# Computed values: lattice parameter a, minimum direct gap and density of crystals of space group P3m1 that contain sulfur

The table lists the lattice parameter a, minimum direct gap and density of 11 crystals of space group P3m1 that contain sulfur. All values were calculated with r2SCAN in GPAW.

```
crystal     a (Å)  minimum direct gap (eV)  density (g/cm³)
BeCdSeS     3.830                      1.6            4.590
LuCuS2      3.841                      2.3            6.472
Zn5CdS6     3.847                      2.1            4.296
Zn4Se3S     3.943                      2.0            5.049
Zn2Pb2SeS3  3.969                      1.4            5.564
ZnPb3Se2S2  3.973                      1.9            5.940
Zn2Cd2SeS3  3.995                      1.2            4.780
Zn3CdTeS3   4.012                      0.7            4.798
CdHgS2      4.186                      0.6            6.062
Cd4Hg2Se5S  4.323                      0.3            6.199
LiSbS2      4.579                      1.1            3.115
```

In most pairs of crystals, the one with the larger lattice parameter a has the smaller minimum direct gap. Check Zn5CdS6 and BeCdSeS for yourself. Zn5CdS6 has the larger lattice parameter a (3.847 Å, against 3.830 Å for BeCdSeS), yet its minimum direct gap (2.1 eV) is larger than that of BeCdSeS (1.6 eV). Split the table in two. The 6 crystals that contain cadmium average 1.1 eV in minimum direct gap. The others average 1.7 eV. LuCuS2 has the largest minimum direct gap in the table, at 2.3 eV. Cd4Hg2Se5S has the smallest, at 0.3 eV.